Band gaps for a set of crystals that contain zinc

For this exercise we took 8 crystals that contain zinc and calculated their band gaps with PBE+D3(BJ), using GPAW. The results are in the table. The column with the mean atomic mass was taken from the formulas, not from the calculations.

```
crystal,structure,band gap (eV),mean atomic mass (u)
ZnHgSe2,P6_3mc,0.000,106
ZnHgAsI,P3m1,0.000,117
ZnSnTe2,R3m,0.177,110
ZnSe,P6_222,0.707,72
MgZn2Te3,P6_3mc,1.447,90
TiZnCl2O2,Pmm2,2.225,36
CaZnBr4,C2/m,2.980,71
ZnBeS2,P3m1,3.067,35
```

The mean atomic mass and the band gap tended to move in opposite directions. Crystals whose mean atomic mass was higher mostly had a band gap that was smaller. The trend breaks for ZnSnTe2 and ZnHgSe2. Although the mean atomic mass of ZnSnTe2 is higher (110 u, compared with 106 u for ZnHgSe2), the band gap of ZnSnTe2 is larger (0.177 eV, compared with 0.000 eV). Two crystals with nearly equal mean atomic mass were ZnSe and CaZnBr4 (72 u and 71 u). Even so, the band gap of ZnSe was 0.707 eV and that of CaZnBr4 was 2.980 eV. Band gaps calculated with PBE+D3(BJ) are usually smaller than measured ones.